## Distance to the site's neighbours and density of states near the Fermi level of point defects in crystals that contain silicon

Let's look at 12 point defects in crystals that contain silicon. We use the unnamed code with PBEsol to calculate their distance to the site's neighbours and density of states near the Fermi level, and the table sums them up.

| crystal | crystal structure | defect | mean distance to neighbours (Å) | DOS within 0.4 eV of the Fermi level (states/eV per atom) |
|---|---|---|---|---|
| SiSn2Pb | P2_1/m | Sb-doped, cell of 32 atoms | 2.82 | 0.17 |
| MoSi2 | I4/mmm | Ta-doped, cell of 27 atoms | 2.63 | 0.19 |
| W2Si3Ge | Cmmm | V-doped, cell of 24 atoms | 2.57 | 0.21 |
| Pt2Si | P31m | Ni-doped, cell of 27 atoms | 2.71 | 0.21 |
| Pd2Si | P-62m | Ni-doped, cell of 27 atoms | 2.32 | 0.23 |
| CoNiSi2 | Pmc2_1 | As-doped, cell of 32 atoms | 2.43 | 0.34 |
| ZrHfTi2Si4 | P-1 | In-doped, cell of 32 atoms | 2.76 | 0.39 |
| TiSiGe | F222 | Ga-doped, cell of 36 atoms | 2.73 | 0.39 |
| HfTi7Si8 | Pm | 3.12% Al | 2.63 | 0.40 |
| ThIrSi3 | I4mm | 16.7% Ga, −2% biaxial strain in the (001) plane | 2.56 | 0.40 |
| HfTiIr2Si4 | Pm | 25% Zn, +2% biaxial strain in the (001) plane | 2.62 | 0.41 |
| TiSi | Pnma | Sn-doped, cell of 32 atoms | 2.68 | 0.42 |

The density of states near the Fermi level runs from 0.17 states/eV per atom for Sb-doped SiSn2Pb up to 0.42 states/eV per atom for Sn-doped TiSi. Sorting by density of states near the Fermi level doesn't sort the crystals by distance to the site's neighbours in any clear way. Averaging the density of states near the Fermi level over the 5 crystals that contain titanium gives 0.40 states/eV per atom. Over the remaining crystals it gives 0.25 states/eV per atom.